# Calculated minimum optical phonon frequency, maximum zone-centre phonon frequency without LO shift and elastic constant C13 of crystals of space group P6_3mc

Calculated values of the minimum optical phonon frequency, maximum zone-centre phonon frequency without LO shift and elastic constant C13 are presented for 14 crystals of space group P6_3mc. The calculations were carried out with VASP at the PBEsol level.

| crystal | min. optical phonon at Γ (cm⁻¹) | max. phonon at Γ, no LO shift (cm⁻¹) | C13 (GPa) |
|---|---|---|---|
| Si2GeC3 | 102 | 916.1 | 55 |
| Si2SnC3 | 72 | 909.0 | 62 |
| VAlC2 | 117 | 839.5 | 114 |
| TaAlC2 | 78 | 800.4 | 125 |
| NbAlC2 | 101 | 781.1 | 119 |
| SiGe | 52 | 482.5 | 31 |
| Sc2SeSO | 44 | 420.5 | 43 |
| MgZnSe2 | 34 | 328.0 | 36 |
| HgS | 22 | 284.4 | 44 |
| LiMgSb | 59 | 273.3 | 17 |
| ZnSe | 44 | 237.0 | 38 |
| NaHgP | 16 | 231.5 | 6 |
| NaSnAs | 34 | 221.2 | 17 |
| MgAuAs | 47 | 216.7 | 55 |

TaAlC2 shows the highest elastic constant C13 of the set (125 GPa). At the other end lies NaHgP, with 6 GPa. On the whole, the data show a positive tendency, with a higher minimum optical phonon frequency mostly found alongside a higher elastic constant C13. Comparing HgS with LiMgSb illustrates a departure from the trend. With an elastic constant C13 of 44 GPa against 17 GPa, HgS might be expected to follow the pattern, yet its minimum optical phonon frequency of 22 cm⁻¹ is lower than the 59 cm⁻¹ found for LiMgSb. Averaged over the 3 crystals that contain aluminium, the elastic constant C13 is 119 GPa. For the other crystals the mean is 37 GPa.